Below we give the transverse speed of sound and shear modulus for 14 crystals that contain cobalt, as calculated with MACE-MPA-0 in MACE 0.3.16. Calculations of this kind leave open whether each of these crystals can be synthesised. Some of them exist only as computed structures.

| crystal | transverse speed of sound (km/s) | shear modulus (GPa) |
|---|---|---|
| FeCo3Si4 (R3) | 4.499 | 135.7 |
| CoNi6Pd (P4/mmm) | 3.200 | 95.1 |
| Y2Fe3CoB4 (C222) | 3.846 | 89.5 |
| CoCuRu (I4mm) | 2.916 | 85.8 |
| MnCoNi6 (Pmm2) | 3.095 | 82.8 |
| ZrVCo2Si2 (Pmn2_1) | 3.534 | 80.7 |
| Fe4Co3Pd (Cmmm) | 3.012 | 77.8 |
| FeCoNi (Imm2) | 2.910 | 72.2 |
| TiAl3Co3W (R-3m) | 2.968 | 68.0 |
| Nb3CoAgMo3 (R3) | 2.623 | 64.9 |
| FeCo3 (C2/m) | 2.571 | 56.9 |
| CoNi2PdGe4 (Pm) | 2.522 | 53.1 |
| CoCu3Ag (Imm2) | 2.229 | 45.1 |
| AlCoAg (P3m1) | 2.238 | 37.4 |

Of all entries, FeCo3Si4 shows the highest shear modulus, at 135.7 GPa, while AlCoAg shows the lowest shear modulus, at 37.4 GPa. A higher transverse speed of sound mostly goes with a higher shear modulus in this set. The trend does not hold for ZrVCo2Si2 and CoCuRu. Although the transverse speed of sound of ZrVCo2Si2 is higher (3.534 km/s against 2.916 km/s), its shear modulus is lower (80.7 GPa against 85.8 GPa).